## Table of elastic constant C33 and maximum zone-centre phonon frequency without LO shift for crystals that contain tantalum

The table below lists elastic constant C33 and maximum zone-centre phonon frequency without LO shift for 8 crystals that contain tantalum. These are calculated values, obtained with SevenNet-0 using SevenNet 0.13.0.

```
crystal	structure	C33 (GPa)	max. phonon at Γ, no LO shift (cm⁻¹)
Ta3Cu2	I4/mmm	228.7	182
TaVN2	P-6m2	777.6	494
Ta2NbCN2	P3m1	693.3	664
Ti2Ta2Co5Ni	P4/mmm	214.4	218
RbTaN2	R-3m	239.6	574
Cs2LuTa2O8	P4/mmm	66.0	851
Ta3Cu5	P-6m2	325.9	272
Hf2Ta5C7	I4/mmm	613.9	621
```

Of all the entries, Cs2LuTa2O8 comes out with the highest maximum zone-centre phonon frequency without LO shift (851 cm⁻¹) and Ta3Cu2 with the lowest (182 cm⁻¹). The maximum zone-centre phonon frequency without LO shift does not say much about the elastic constant C33 here. The two do not follow any clear pattern.

Calculations of this kind do not tell us whether all of these crystals can actually be made, and some of them exist only on paper.